The table lists the shear modulus, elastic constant C11 and bulk modulus of 10 crystals that contain palladium, calculated with PET-MAD-S 1.6 in UPET 0.3.1.

```
crystal      structure  shear modulus (GPa)  C11 (GPa)  bulk modulus (GPa)
Li2AlPd          F-43m                   29         86                66.8
AgPdSnSb          P3m1                   13         85                71.3
SrPdP         P6_3/mmc                   34        143                75.8
InAuPd2Sn2       P-3m1                    9        120                80.3
CuPdSn2             R3                   24        111                90.0
CuPd2Bi          P-6m2                   15        114               108.5
ZrTiPd2Sn2       P-4m2                   55        196               118.9
CuAuPd2Sn         P3m1                   12        152               119.2
V3ZnCu3Pd         P4mm                   59        190               150.9
Ti4PdPt3Si4      P-43m                   72        245               175.2
```

- The bulk modulus ranges from 66.8 GPa for Li2AlPd to 175.2 GPa for Ti4PdPt3Si4.
- For most crystals, the higher the bulk modulus, the higher the elastic constant C11.
- CuPdSn2 and SrPdP go against this. CuPdSn2 has the higher bulk modulus (90.0 GPa against 75.8 GPa), yet its elastic constant C11, 111 GPa, is lower than that of SrPdP, 143 GPa.